This table collects distance to the site's neighbours and change in volume per atom for 10 gallium-doped crystals that contain tin, all obtained from PBE calculations in GPAW.

```
crystal,crystal structure,defect,mean distance to neighbours (Å),change in volume (%)
Si6GeSn5,P3m1,"Ga-doped, cell of 36 atoms",2.51,-1.33
Sn4SeS7,R3m,"Ga-doped, cell of 24 atoms",2.51,-2.09
Si3Ge5Sn2,Cm,"Ga-doped, cell of 30 atoms",2.49,-1.46
Si8GeSn,R3m,"Ga-doped, cell of 40 atoms",2.42,-1.25
SnC,rock salt,"Ga-doped, cell of 32 atoms",2.37,-1.31
Ge5Sn,P3m1,"Ga-doped, cell of 24 atoms",2.48,-2.08
AuPtSn4,R-3m,"Ga-doped, cell of 24 atoms",3.06,-1.45
SiGe2Sn,Pm,"Ga-doped, cell of 24 atoms",2.49,0.47
Si5Ge8Sn3,Pmm2,"Ga-doped, cell of 32 atoms",2.50,0.35
Si4SnC5,P3m1,"Ga-doped, cell of 40 atoms",2.03,-1.53
```

Sorting by distance to the site's neighbours gives no clear ordering of the change in volume per atom.